The table lists the formation energy and mean nearest-neighbour distance of 12 crystals of space group R-3m that contain tellurium. All values were calculated with PET-OMat-S in UPET.

```
crystal      formation energy (eV/atom)  mean nearest-neighbour distance (Å)
RbBiTe2                          -0.616                                 3.32
Pb5Te3Se2                        -0.468                                 3.20
Sr2TeS                           -1.915                                 3.15
Bi2Te3                            0.061                                 3.12
Sn5Te3Se2                        -0.349                                 3.12
GeSb2Te4                          0.012                                 3.04
SnSb2Te2Se2                      -0.118                                 2.97
Mg3ZnTe4                         -0.640                                 2.96
GaAgTe2                          -0.136                                 2.92
Ge5Te3Se2                        -0.120                                 2.92
LiVTe2                           -0.527                                 2.83
PtTe                             -0.358                                 2.63
```

Of all crystals here, Bi2Te3 has the highest formation energy, with 0.061 eV/atom. At the other end is Sr2TeS, with -1.915 eV/atom. The mean nearest-neighbour distance and the formation energy show no clear relation in this table.